For 7 point defects in crystals that contain indium, we calculated the maximum gap near the Fermi level, maximum shift of a host atom and defect formation energy with PBEsol as implemented in Quantum ESPRESSO 7.5.

```
crystal    crystal structure                                     defect  max. gap near the Fermi level (eV)  max. shift of a host atom (Å)  defect formation energy (eV)
ScAlIn2O6                 R3               Al vacancy, cell of 39 atoms                                 2.5                          0.272                         12.94
ScInN2              I4_1/amd        In-on-Sc antisite, cell of 32 atoms                                 1.5                          0.056                          4.35
ScGa2InO6                 R3  O vacancy (site 2 of 2), cell of 39 atoms                                 2.1                          0.528                          4.19
GaInP2                  P3m1               In vacancy, cell of 35 atoms                                 0.5                          0.456                          3.59
AlGaInN3                P3m1          Al interstitial, cell of 37 atoms                                 0.6                          1.800                          2.24
ScGaIn2O6                 R3        In-on-Ga antisite, cell of 40 atoms                                 2.4                          0.156                          0.74
Y2InN3                I4/mmm         Y-on-In antisite, cell of 30 atoms                                 0.6                          0.037                         -4.10
```

The maximum shift of a host atom is largest for the Al interstitial in AlGaInN3 and smallest for the Y-on-In antisite in Y2InN3. The defect formation energy does not follow the maximum shift of a host atom in any clear way here. The defects carry no charge. Their energies are referenced to the pure elements, with which atoms are exchanged.